All entries in the table below, the change in volume per atom and distance to the site's neighbours of 9 calcium-doped crystals, are results of calculations with SevenNet-l3i5+D3(BJ) performed in SevenNet.

| crystal | crystal structure | defect | change in volume (%) | mean distance to neighbours (Å) |
|---|---|---|---|---|
| BaTiO3 | Amm2 | Ca-doped, cell of 40 atoms | -1.52 | 2.802 |
| SnS2 | CdI2 type | Ca-doped, cell of 27 atoms | -1.15 | 2.746 |
| Sr2ZrTiO6 | I4/m | Ca-doped, cell of 40 atoms | -0.74 | 2.827 |
| KMgP | Cmme | Ca-doped, −4.5% biaxial strain in the (110) plane, cell of 24 atoms | -0.55 | 3.426 |
| YGa2InN4 | I-4 | Ca-doped, cell of 32 atoms | -0.10 | 2.292 |
| La2YAlO6 | R-3 | Ca-doped, cell of 40 atoms | 0.08 | 2.268 |
| Y3Sc4N7 | C2/m | Ca-doped, cell of 42 atoms | 1.11 | 2.416 |
| ScAlN2 | P3m1 | Ca-doped, cell of 36 atoms | 2.01 | 2.241 |
| Sr2LiCoN2 | P4_2/mnm | Ca-doped, cell of 24 atoms | 2.53 | 2.231 |

Of the crystals in the table, Ca-doped Sr2LiCoN2 has the largest change in volume per atom, at 2.53 %, and Ca-doped BaTiO3 the smallest, at -1.52 %. Crystals with a larger distance to the site's neighbours mostly show a smaller change in volume per atom, even if a few do not follow this pattern.

The tendency breaks down for Ca-doped KMgP and Ca-doped BaTiO3: Ca-doped KMgP has the larger distance to the site's neighbours of the two (3.426 Å against 2.802 Å), yet its change in volume per atom (-0.55 %) is larger than that of Ca-doped BaTiO3 (-1.52 %). For the 4 crystals that contain nitrogen, the change in volume per atom averages 1.39 %. The other crystals in the table average -0.78 %. With a distance to the site's neighbours of 2.268 Å for Ca-doped La2YAlO6 and 2.231 Å for Ca-doped Sr2LiCoN2, the two crystals are close in this respect, but their change in volume per atom values of 0.08 % and 2.53 % are clearly apart.